**Computed lattice parameter b, density and volume per atom for crystals of space group Cmmm that contain carbon**

The table reports lattice parameter b, density and volume per atom for 6 crystals of space group Cmmm that contain carbon. These values were not measured but calculated, with LDA in VASP.

| crystal | b (Å) | density (g/cm³) | volume per atom (Å³) |
|---|---|---|---|
| Cr4CN3 | 8.03 | 6.72 | 8.09 |
| Ti4CN3 | 8.41 | 5.50 | 9.27 |
| TiTa2NbC4 | 8.78 | 10.81 | 10.58 |
| Hf4CN3 | 8.98 | 14.05 | 11.35 |
| Zr4CN3 | 9.12 | 7.33 | 11.86 |
| Nb8C5N | 8.78 | 8.01 | 12.10 |

Values of the lattice parameter b range from 8.03 Å for Cr4CN3 to 9.12 Å for Zr4CN3. In most cases, the volume per atom is larger where the lattice parameter b is larger. Counter to the trend, Hf4CN3 shows a volume per atom of 11.35 Å³, which is smaller than the 12.10 Å³ found for Nb8C5N, even though Hf4CN3 has the larger lattice parameter b (8.98 Å against 8.78 Å). In the sequence Ti4CN3 8.41 Å, Zr4CN3 9.12 Å, Hf4CN3 8.98 Å, only one element changes, moving down its group, yet the lattice parameter b neither increases nor decreases throughout.

As is common for LDA, the calculated volumes are expected to be slightly too small and the densities slightly too large.